We calculated the density and lattice parameter a of 8 crystals of space group Imma that contain palladium with PBEsol. The runs were done in GPAW. The table below collects the results. The calculations do not produce the mean atomic mass. We obtain it from the formula of each crystal.

| crystal | mean atomic mass (u) | density (g/cm³) | a (Å) |
|---|---|---|---|
| PdMoS4 | 55 | 4.8 | 6.4448 |
| PdWS4 | 70 | 6.0 | 6.5185 |
| PdReS4 | 70 | 6.1 | 6.2435 |
| PdSnS2 | 72 | 5.7 | 6.2970 |
| BaPdS2 | 77 | 5.9 | 6.9218 |
| PdPbS2 | 94 | 7.3 | 6.4243 |
| SrPdPt | 130 | 11.0 | 5.4661 |
| AuPd | 152 | 15.8 | 5.6592 |

Crystals with a higher density tend to have a smaller lattice parameter a. The trend is not strict. An exception appears for PdWS4 and PdSnS2. Their densities are 6.0 g/cm³ and 5.7 g/cm³, so the density of PdWS4 is higher. Their lattice parameters a are 6.5185 Å and 6.2970 Å, so the lattice parameter a of PdWS4 is larger. The lattice parameter a spans from 5.4661 Å for SrPdPt to 6.9218 Å for BaPdS2.